For this comparison I took 15 crystals of two elements and calculated their band gaps with optB88-vdW, using Quantum ESPRESSO 7.5. Before these calculations, I had relaxed the crystal structures with r2SCAN. The mean atomic mass is not a result of the calculations. I read it off the formula.

<table>
<tr><th>crystal</th><th>structure</th><th>mean atomic mass (u)</th><th>band gap (eV)</th></tr>
<tr><td>SiGe</td><td>I2_12_12_1</td><td>50.4</td><td>0.49</td></tr>
<tr><td>CdTe</td><td>rock salt</td><td>120.0</td><td>0.00</td></tr>
<tr><td>Si5Sn</td><td>P2_1/m</td><td>43.2</td><td>0.30</td></tr>
<tr><td>In3Ru</td><td>P4_2/mnm</td><td>111.4</td><td>0.22</td></tr>
<tr><td>SiGe</td><td>Cm</td><td>50.4</td><td>0.53</td></tr>
<tr><td>In2O3</td><td>Pbcn</td><td>55.5</td><td>0.97</td></tr>
<tr><td>Al3Ru2</td><td>I4/mmm</td><td>56.6</td><td>0.00</td></tr>
<tr><td>Si5Ge</td><td>P2_1/m</td><td>35.5</td><td>0.62</td></tr>
<tr><td>Si3Ge</td><td>Pmma</td><td>39.2</td><td>0.54</td></tr>
<tr><td>MoP2</td><td>Cmc2_1</td><td>52.6</td><td>0.00</td></tr>
<tr><td>TaGe</td><td>zinc blende</td><td>126.8</td><td>0.00</td></tr>
<tr><td>Ge7Sn</td><td>P-43m</td><td>78.4</td><td>0.00</td></tr>
<tr><td>SbF3</td><td>Fm-3m</td><td>44.7</td><td>3.64</td></tr>
<tr><td>AsF3</td><td>Fm-3m</td><td>33.0</td><td>2.38</td></tr>
<tr><td>SiGe</td><td>Pmma</td><td>50.4</td><td>0.27</td></tr>
</table>

Crystals with a larger band gap mostly turn out to have a lower mean atomic mass. The rule does not hold for In2O3 compared with Si5Sn. Its band gap is larger (0.97 eV versus 0.30 eV), but its mean atomic mass is higher (55.5 u versus 43.2 u).